## Band gaps of crystals that contain lithium

Calculated band gaps for 11 crystals that contain lithium follow. Method: PBE+D3, program: Quantum ESPRESSO 7.5. Structures were relaxed beforehand with PBE. The mass column is derived from the formula alone.

\begin{tabular}{lrrr}
\hline
crystal & structure & mean atomic mass (u) & band gap (eV) \\
\hline
BaLi2Si & Pmmn & 45 & 0.0 \\
LiAu & R-3m & 102 & 0.0 \\
LiAu & P2/m & 102 & 0.0 \\
BaNaLi4Si2 & Pmm2 & 31 & 0.0 \\
Li7AgAuN3 & R3m & 33 & 0.4 \\
Li7Ag2N3 & R-3m & 26 & 0.6 \\
Li2ZnCdP2 & P-4m2 & 42 & 0.9 \\
CsLiS2 & P3m1 & 51 & 1.0 \\
NaLiS2 & P3m1 & 24 & 1.0 \\
NaLi7O4 & P-43m & 11 & 4.5 \\
LiSiNO & Pca2\_1 & 16 & 5.3 \\
\hline
\end{tabular}

As a rule, the mean atomic mass is lower in crystals whose band gap is larger. The tendency does not hold for CsLiS2 and BaNaLi4Si2. Despite a larger band gap (1.0 eV against 0.0 eV), CsLiS2 has a higher mean atomic mass, 51 u against 31 u.

As usual for PBE+D3, the band gaps here are likely smaller than measured ones. Calculations of this kind leave open whether each crystal can be made. Some of them exist only on paper.